In this section we compare 8 point defects in crystals that contain strontium. With r2SCAN in VASP, we calculate their substitution energy and maximum gap near the Fermi level, which the table lists.

| crystal | crystal structure | defect | substitution energy (eV) | max. gap near the Fermi level (eV) |
|---|---|---|---|---|
| SrWO4 | I4_1/a | Lu-doped, cell of 24 atoms | 0.8 | 3.7 |
| SrO | rock salt | Bi-doped, cell of 32 atoms | 6.2 | 3.4 |
| SrC2 | I4/mmm | Ba-doped, cell of 24 atoms | 0.3 | 2.0 |
| SrBi2O6 | P-31m | Ge-doped, cell of 27 atoms | -0.8 | 1.5 |
| SrGa2Te2Se2 | Cccm | Cl-doped, cell of 28 atoms | 0.2 | 1.4 |
| Sr3Si2Sb4 | C2/c | S-doped, cell of 36 atoms | -1.1 | 0.8 |
| Sr3SiO | Pnma | Ge-doped, cell of 40 atoms | -0.6 | 0.6 |
| NaSrIn3P4 | P-43m | Mg-doped, cell of 36 atoms | -0.7 | 0.5 |

Of all the crystals here, Lu-doped SrWO4 shows the largest maximum gap near the Fermi level, at 3.7 eV, while Mg-doped NaSrIn3P4 shows the smallest maximum gap near the Fermi level, at 0.5 eV. The maximum gap near the Fermi level and the substitution energy mostly rise together: a larger maximum gap near the Fermi level usually comes with a higher substitution energy. Ge-doped SrBi2O6 does not follow this trend. Its maximum gap near the Fermi level is larger than that of Ge-doped Sr3SiO (1.5 eV against 0.6 eV), but its substitution energy is lower (-0.8 eV against -0.6 eV). Averaged over the 4 crystals that contain oxygen, the maximum gap near the Fermi level is 2.3 eV. For the remaining crystals, the mean is 1.2 eV. The defect energies assume neutral defects and atoms exchanged with the pure elements.